**Density, volume per atom and formation energy of crystals that contain niobium**

Calculated values only: density, volume per atom and formation energy of 9 crystals that contain niobium, obtained with Quantum ESPRESSO at the PBEsol level. The mean atomic mass is not a calculated result. It follows directly from the formula.

```json
[
  {"crystal": "NbTe4", "structure": "P4/mcc", "density (g/cm³)": 7.0, "mean atomic mass (u)": 120.66, "volume per atom (Å³)": 28.7, "formation energy (eV/atom)": -0.325},
  {"crystal": "Nb2S5", "structure": "I4/mmm", "density (g/cm³)": 2.4, "mean atomic mass (u)": 49.44, "volume per atom (Å³)": 33.7, "formation energy (eV/atom)": -0.503},
  {"crystal": "NbIr3", "structure": "Cu3Au type", "density (g/cm³)": 19.0, "mean atomic mass (u)": 167.39, "volume per atom (Å³)": 14.6, "formation energy (eV/atom)": -0.620},
  {"crystal": "HfNb2WN2", "structure": "P4mm", "density (g/cm³)": 12.2, "mean atomic mass (u)": 96.03, "volume per atom (Å³)": 13.0, "formation energy (eV/atom)": -0.723},
  {"crystal": "Nb2MoCN2", "structure": "P-6m2", "density (g/cm³)": 8.4, "mean atomic mass (u)": 53.63, "volume per atom (Å³)": 10.6, "formation energy (eV/atom)": -0.794},
  {"crystal": "NbMoN2", "structure": "P321", "density (g/cm³)": 8.3, "mean atomic mass (u)": 54.22, "volume per atom (Å³)": 10.9, "formation energy (eV/atom)": -0.887},
  {"crystal": "Nb2CN", "structure": "P4/nmm", "density (g/cm³)": 8.2, "mean atomic mass (u)": 52.96, "volume per atom (Å³)": 10.8, "formation energy (eV/atom)": -0.925},
  {"crystal": "Ta4Nb2N3", "structure": "C2/m", "density (g/cm³)": 13.4, "mean atomic mass (u)": 105.74, "volume per atom (Å³)": 13.1, "formation energy (eV/atom)": -1.087},
  {"crystal": "Nb6CN5", "structure": "P2/m", "density (g/cm³)": 8.4, "mean atomic mass (u)": 53.29, "volume per atom (Å³)": 10.6, "formation energy (eV/atom)": -1.122}
]
```

Splitting the table, the 6 crystals that contain nitrogen give a mean volume per atom of 11.5 Å³, and the remaining ones 25.7 Å³. Sorting by formation energy puts the crystals roughly, but not strictly, in order of rising volume per atom. Nb2MoCN2 and Ta4Nb2N3 go against this: Nb2MoCN2 has the higher formation energy (−0.794 eV/atom against −1.087 eV/atom), yet its volume per atom is smaller, 10.6 Å³ against 13.1 Å³.